## Lattice parameter a, density and formation energy of crystals with the rutile structure

Listed: lattice parameter a, density and formation energy of 10 crystals with the rutile structure, computed with PET-MAD-S 1.6 in UPET 0.3.1. No calculation was needed for the mean atomic mass, which follows directly from the formula.

```
crystal  mean atomic mass (u)   a (Å)  density (g/cm³)  formation energy (eV/atom)
Hf2N                      124  5.3246            13.45                      -1.371
Hg2B                      137  5.8426            12.15                       0.727
Zr2N                       65  5.4154             6.73                      -1.424
PbF2                       82  5.5866             6.60                      -2.508
CdF2                       50  5.0936             5.47                      -2.467
CuH2                       22  4.1319             5.15                       0.283
Ti2N                       37  4.9359             4.94                      -1.496
CaI2                       98  7.4120             3.82                      -1.986
MgF2                       21  4.6177             3.19                      -3.859
CaF2                       26  5.1697             2.71                      -4.180
```

A larger lattice parameter a mostly goes with a higher mean atomic mass here. Against this trend, the mean atomic mass of PbF2 (82 u) is lower than that of Hf2N (124 u), even though the lattice parameter a of PbF2 (5.5866 Å) is larger than that of Hf2N (5.3246 Å). Similar lattice parameter a does not imply similar mean atomic mass, as shown by Hf2N (5.3246 Å, 124 u) and Zr2N (5.4154 Å, 65 u).